## Crystals that contain arsenic: minimum direct gap, density and effective hole mass

The table below lists the minimum direct gap, density and effective hole mass of 12 crystals that contain arsenic, all calculated with vdW-DF-C09 in SIESTA 5.4.2.

| crystal | structure | minimum direct gap (eV) | density (g/cm³) | hole mass (mₑ) |
|---|---|---|---|---|
| Al6AsP5 | P3m1 | 2.0 | 2.54 | 0.398 |
| Al7As3P4 | R3m | 2.1 | 2.91 | 0.376 |
| Al5As2P3 | R3m | 2.2 | 2.87 | 0.350 |
| Al6SbAsP4 | C222 | 1.1 | 2.95 | 0.315 |
| Al7InAs3P5 | Cm | 1.6 | 3.17 | 0.302 |
| Ge2As2Te4S | R3m | 0.5 | 5.76 | 0.229 |
| Al4SbAs3 | Amm2 | 0.8 | 3.80 | 0.228 |
| Ga7As3P4 | R3m | 0.9 | 4.55 | 0.160 |
| Ga5As2P3 | R3m | 0.9 | 4.52 | 0.148 |
| Zn2AsI | R3m | 0.5 | 5.29 | 0.144 |
| Ga7InAs3P5 | Cm | 0.9 | 4.57 | 0.140 |
| Ga6SbAsP4 | C222 | 0.7 | 4.56 | 0.131 |

Of all the crystals in the table, Ge2As2Te4S has the highest density, at 5.76 g/cm³, and Al6AsP5 has the lowest, at 2.54 g/cm³. Crystals with a higher density tend to have a smaller minimum direct gap. Compare Ga7As3P4 and Al4SbAs3: the density is higher for Ga7As3P4 (4.55 g/cm³, against 3.80 g/cm³), while the minimum direct gap is larger (0.9 eV, against 0.8 eV). Although Al7As3P4 and Al6SbAsP4 share almost the same density, 2.91 g/cm³ and 2.95 g/cm³, the minimum direct gap of Al7As3P4 is 2.1 eV and that of Al6SbAsP4 is 1.1 eV. Of the crystals in the table, 6 contain aluminium. Their mean density is 3.04 g/cm³, against 4.88 g/cm³ for the others.